# Shear modulus, mean nearest-neighbour distance and density of crystals of space group P6_3/mmc

Tabulated are calculated shear modulus, mean nearest-neighbour distance and density (PET-OMat-S, UPET) for 14 crystals of space group P6_3/mmc. Mean atomic masses are taken from the formulas rather than computed.

```
crystal    shear modulus (GPa)  mean atomic mass (u)  mean nearest-neighbour distance (Å)  density (g/cm³)
La2Ir2I                  22.67                 157.8                               2.9853             8.88
LaIr3SiGe                97.20                 136.0                               2.6290            12.87
TaN                     208.33                  97.5                               2.2251            14.81
TaC                      69.40                  96.5                               2.1423            12.14
Ta2NbN3                 180.40                  82.8                               2.2330            12.52
Al2Re                    56.04                  80.1                               2.5476             8.03
Zr2HfN3                 140.31                  67.2                               2.2845             9.29
BaMoS3                   16.83                  65.9                               2.6418             4.69
MgBr2                     8.88                  61.4                               2.6139             3.15
Li2AuP                   30.60                  60.5                               2.5183             6.51
YAl3NiPd                 63.14                  55.8                               2.6508             5.49
ZrC                      72.76                  51.6                               2.2472             5.55
MgCl2                    11.16                  31.7                               2.4417             1.99
MgF2                     41.48                  20.8                               1.9433             2.55
```

Density and shear modulus tend to increase together across the table. Compared with YAl3NiPd, La2Ir2I has a higher density, 8.88 g/cm³ against 5.49 g/cm³, but a lower shear modulus, 22.67 GPa against 63.14 GPa. The mean shear modulus is 176.35 GPa for the 3 crystals that contain nitrogen and 44.56 GPa for all others.